Calculated density, minimum optical phonon frequency and Young's modulus (method PET-OMat-S, code UPET) are tabulated for 11 crystals of four elements. The mean atomic mass follows directly from the composition and is not a calculated quantity.

| crystal | mean atomic mass (u) | density (g/cm³) | min. optical phonon at Γ (cm⁻¹) | Young's modulus (GPa) |
|---|---|---|---|---|
| HfTi7Si7Ge (Pm) | 48.92 | 5.275 | 103 | 220.9 |
| Mg5TeSe3S (Imm2) | 51.81 | 3.127 | 43 | 41.1 |
| VBi2AsO8 (I-4) | 55.98 | 7.087 | 70 | 114.8 |
| TaCrMo4N6 (P3m1) | 58.40 | 9.730 | 84 | 479.0 |
| WMoPb2O8 (I-4) | 68.52 | 7.274 | 50 | 61.7 |
| HfCoCu2Se4 (I-42m) | 85.05 | 6.167 | 50 | 38.0 |
| TiTa2Co8Ir (Cm) | 89.45 | 12.129 | 89 | 301.1 |
| In2Cu2Te3S (C2) | 96.45 | 5.612 | 51 | 51.5 |
| HfTa4W2C7 (R3m) | 96.72 | 14.379 | 61 | 461.8 |
| MnCr2Ni2Pt3 (Cmmm) | 107.69 | 13.271 | 94 | 235.3 |
| Ba2Pd4Sb3P (P4mm) | 109.66 | 7.288 | 39 | 56.7 |

TaCrMo4N6 marks the upper end of the Young's modulus range with 479.0 GPa, and HfCoCu2Se4 the lower end with 38.0 GPa. Crystals with a higher density tend to have a higher Young's modulus as well. Ba2Pd4Sb3P has a higher density than HfTi7Si7Ge, 7.288 g/cm³ against 5.275 g/cm³, but a lower Young's modulus, 56.7 GPa against 220.9 GPa. This runs against the trend. Averaged over the 3 crystals that contain tantalum, the Young's modulus is 414.0 GPa, against 102.5 GPa for the rest.